### Mean nearest-neighbour distance and surface energy of films with (110) faces

All values in this table were calculated with PBEsol, using VASP. It covers the mean nearest-neighbour distance and surface energy of 7 films with (110) faces.

```
crystal	crystal structure	film	mean nearest-neighbour distance (Å)	surface energy (J/m²)
NiMo(110)	P4/mmm	7.4 Å	2.4963	2.80
NbFeSb(110)	half-Heusler	10.4 Å	2.4628	2.23
ZnCdPt2(110)	P4/mmm	8.2 Å	2.6442	1.61
LuInCu2(110)	Heusler	4.6 Å	2.7085	1.39
LuS(110)	rock salt	11.3 Å	2.6167	1.18
CaCdAu2(110)	Heusler	4.9 Å	2.8687	0.68
Ca(110)	fcc	9.6 Å	3.8084	0.60
```

The upper end of the surface energy range was 2.80 J/m², for NiMo(110). The lower end was 0.60 J/m², for Ca(110). A larger mean nearest-neighbour distance mostly went together with a lower surface energy. NiMo(110) and NbFeSb(110) went against this trend. NiMo(110) had the larger mean nearest-neighbour distance of the two (2.4963 Å against 2.4628 Å), yet its surface energy was higher: 2.80 J/m² against 2.23 J/m².